Calculated formation energy, volume per atom, density and bulk modulus for a set of crystals of space group R3m that contain germanium

The table below lists the formation energy, volume per atom, density and bulk modulus of 11 crystals of space group R3m that contain germanium, calculated with PBE in VASP.

```
crystal     formation energy (eV/atom)  volume per atom (Å³)  density (g/cm³)  bulk modulus (GPa)
GeSb7                            0.049                30.773            6.239               32.28
GeTe                            −0.093                28.151            5.905               32.63
Ge4Te3S                         −0.104                26.903            5.442               34.76
GeSnS2                          −0.296                23.075            4.596               36.37
Li2AlGaGe2                      −0.290                18.192            3.892               52.85
MgGeSeS                         −0.727                20.802            4.150               56.22
ZnGeAs2                         −0.105                23.750            5.032               56.64
Si6GeSn                          0.078                22.463            3.325               75.22
Si3Ge                            0.016                21.152            3.079               81.72
TiGe2SnO6                       −1.766                13.359            5.069              110.64
ZnGeN2                          −0.007                11.981            5.753              144.58
```

Of all the crystals in the table, ZnGeN2 has the highest bulk modulus (144.58 GPa) and GeSb7 has the lowest bulk modulus (32.28 GPa). Where the bulk modulus is higher, the volume per atom is usually smaller. The rule does not hold for every pair. Although Si6GeSn has the higher bulk modulus (75.22 GPa, compared with 52.85 GPa for Li2AlGaGe2), its volume per atom of 22.463 Å³ is larger than the 18.192 Å³ of Li2AlGaGe2.